For this exercise we computed the minimum direct gaps of 14 crystals of space group P3m1 with r2SCAN+D4, using VASP, and collected the results in the following table. The crystal structures used here had been relaxed beforehand with PBE+D3(BJ). The column with the mean atomic mass is derived from the formula and does not come from the calculations.

| crystal | minimum direct gap (eV) | mean atomic mass (u) |
|---|---|---|
| Bi3Te2Se | 0.3 | 160.19 |
| AgAuBr2 | 0.6 | 116.16 |
| GaIn3Te4 | 0.6 | 115.57 |
| Ga3InTe4 | 0.7 | 104.30 |
| GaIn3Te2Se2 | 0.2 | 103.42 |
| GaIn3TeSe3 | 0.5 | 97.34 |
| Ga3InTe2Se2 | 0.7 | 92.14 |
| Ga3InSe4 | 1.0 | 79.98 |
| Ga2In2Se3S | 0.8 | 79.76 |
| Ga4Se3S | 1.4 | 68.48 |
| Ga3InSe2S2 | 1.4 | 68.26 |
| GaIn3S4 | 1.3 | 67.80 |
| Al2Ga2Se3S | 2.1 | 57.80 |
| Al4Se3S | 2.7 | 47.11 |

Of all the crystals here, Al4Se3S has the largest minimum direct gap (2.7 eV), while GaIn3Te2Se2 has the smallest (0.2 eV). There is a general tendency in the table for the mean atomic mass to decrease as the minimum direct gap increases. You can see an exception in AgAuBr2 and GaIn3Te2Se2: AgAuBr2 has the larger minimum direct gap of the two, 0.6 eV compared with 0.2 eV, and still its mean atomic mass (116.16 u) is higher than that of GaIn3Te2Se2 (103.42 u).

These results do not establish that every crystal listed can be made, and some of them exist only on paper.